## Density and mean nearest-neighbour distance in a set of crystals of space group I-4

This table holds calculated density and mean nearest-neighbour distance for 14 crystals of space group I-4. The method was MACE-MPA-0, run in MACE. One column is different: the mean atomic mass is taken from the formula, not from the calculations.

```
crystal      density (g/cm³)  mean atomic mass (u)  mean nearest-neighbour distance (Å)
Ga2CdTe4                5.35                   109                                2.702
Al2CdTe4                4.71                    97                                2.692
BaCaHfTiO6              6.30                    50                                2.132
ZnAg2SiSe4              5.21                    78                                2.430
Al4InSb4P               4.29                    74                                2.563
Ga2CdS4                 3.82                    54                                2.346
NaAlAgBS4               3.14                    37                                2.171
AlGaInBiSb4             5.47                   113                                2.765
CdCu2SiSe4              5.18                    73                                2.411
Ca2WTeO8                5.24                    43                                1.949
HfSnO4                  3.49                    60                                1.943
AlGaCdS4                3.43                    48                                2.322
BaSrTiSnO6              6.06                    49                                2.149
LaScAlBiO6              7.00                    52                                2.048
```

Here mean nearest-neighbour distance and mean atomic mass mostly rise together. A larger mean nearest-neighbour distance usually comes with a higher mean atomic mass. Compare NaAlAgBS4 and HfSnO4. NaAlAgBS4 has the larger mean nearest-neighbour distance, 2.171 Å against 1.943 Å. But its mean atomic mass, 37 u, is lower than the 60 u of HfSnO4. AlGaCdS4 and LaScAlBiO6 also break the pattern. AlGaCdS4 has the larger mean nearest-neighbour distance, at 2.322 Å against 2.048 Å. Yet its mean atomic mass is lower: 48 u against 52 u. The mean nearest-neighbour distance ranges from 1.943 Å for HfSnO4 to 2.765 Å for AlGaInBiSb4.